### Table of maximum atomic spin moment and volume per atom for crystals that contain oxygen

The table lists the maximum atomic spin moment and volume per atom of 6 crystals that contain oxygen, all calculated with PBE+U in VASP.

```
crystal,max. spin moment of an atom (μB),volume per atom (Å³)
LaMn2O4 (C2/c),4.54,13.2
MnNi2Cu3O6 (P-3m1),4.12,11.5
Cs4FeO3 (P-1),3.66,28.2
Ba4NaCrO6 (Cmcm),2.84,18.9
BaLaCr2O6 (Pmn2_1),2.59,12.4
In2Ni2O5 (Cmcm),1.81,13.2
```

The maximum atomic spin moment ranges from 1.81 μB for In2Ni2O5 to 4.54 μB for LaMn2O4. The maximum atomic spin moment and the volume per atom show no evident connection here.